For 16 crystals that contain arsenic we collect here the densities, obtained from calculations with r2SCAN+D3(BJ) in the unnamed code. The mean atomic mass is included for reference. It comes from the formula, not from the calculations.

| crystal | mean atomic mass (u) | density (g/cm³) |
|---|---|---|
| Ta2AsP (Pc) | 116.9 | 11.910 |
| AgHgAsO3 (Cc) | 71.9 | 8.103 |
| AgAsSe2 (R-3m) | 85.2 | 6.743 |
| Sc2Bi2AsCl (P3m1) | 103.0 | 6.512 |
| SbAs5Te7Se2 (P3m1) | 103.2 | 6.223 |
| AsPTe3 (P2/m) | 97.7 | 5.987 |
| AsP3Te6 (Pm) | 93.3 | 5.702 |
| Ca3Ag3As2P (P-6) | 69.4 | 5.655 |
| Ca3Ag3AsP2 (P-62m) | 64.5 | 5.378 |
| GaInAsP (Cm) | 72.6 | 5.060 |
| AlGa2As2N (P3m1) | 55.0 | 5.039 |
| Ga2AsI (Cm) | 85.3 | 4.945 |
| AlGa2SbAs2 (P3m1) | 73.0 | 4.931 |
| BiSb2AsS6 (Cm) | 72.0 | 4.803 |
| GaB3AsN3 (Pmm2) | 27.4 | 3.718 |
| AsS2 (C2/m) | 46.3 | 3.590 |

The density and the mean atomic mass broadly go together: where the density is higher, the mean atomic mass is usually higher as well. One exception is AgHgAsO3: its density of 8.103 g/cm³ is higher than that of AsP3Te6 (5.702 g/cm³), but its mean atomic mass, 71.9 u, is lower than the 93.3 u of AsP3Te6.

Density is the mean atomic mass divided by the volume per atom. For AsP3Te6 the heavier atoms are outweighed by the larger volume, 27.2 Å³ compared with 14.7 Å³ for AgHgAsO3, and so AsP3Te6 is less dense. A further exception involves Ca3Ag3As2P and Ga2AsI: Ca3Ag3As2P has the higher density (5.655 g/cm³ against 4.945 g/cm³), yet its mean atomic mass is lower than that of Ga2AsI (69.4 u against 85.3 u). The volume per atom explains the result. It is 28.6 Å³ for Ga2AsI and 20.4 Å³ for Ca3Ag3As2P, and this difference more than makes up for the heavier atoms of Ga2AsI, so Ga2AsI has the lower density. Of the crystals in the table, Ta2AsP has the highest density, at 11.910 g/cm³, and AsS2 the lowest, at 3.590 g/cm³.